# Change in volume per atom and distance to the site's neighbours of point defects in crystals that contain magnesium

The following table gives calculated values of change in volume per atom and distance to the site's neighbours for 11 point defects in crystals that contain magnesium. All calculations used SevenNet-0 and were run in SevenNet 0.13.0.

\begin{tabular}{lrrrr}
\hline
crystal & crystal structure & defect & change in volume (\%) & mean distance to neighbours (Å) \\
\hline
Mg2Zn3O5 & R3m & F-doped, cell of 30 atoms & 2.4 & 2.229 \\
Mg3ZnSi4N8 & P1 & 12.5\% O & 3.8 & 1.814 \\
MgGe2O5 & Pc & P-doped, cell of 32 atoms & 2.0 & 2.315 \\
Mg2GeO4 & spinel & Se-doped, cell of 56 atoms & 3.3 & 2.193 \\
Mg2HgSeS2 & P3m1 & Bi-doped, cell of 24 atoms & 2.7 & 2.793 \\
MgZn2Te3 & P3m1 & La-doped, cell of 24 atoms & 3.4 & 3.071 \\
Mg2Zn3S5 & R3m & Sb-doped, cell of 40 atoms & 1.5 & 2.674 \\
MgSnSb2 & R3m & 14.3\% Cu & -2.2 & 2.590 \\
MgZnCdO3 & P3m1 & N-doped, cell of 24 atoms & 0.3 & 2.245 \\
Mg7ZnO8 & P2/m & F-doped, cell of 32 atoms & 2.1 & 2.234 \\
MgGa2O4 & spinel & Cu-doped, cell of 28 atoms & -0.1 & 2.007 \\
\hline
\end{tabular}

Knowing the distance to the site's neighbours of a crystal in this table says little about its change in volume per atom. The change in volume per atom ranges from -2.2 % for MgSnSb2 with 14.3% Cu to 3.8 % for Mg3ZnSi4N8 with 12.5% O.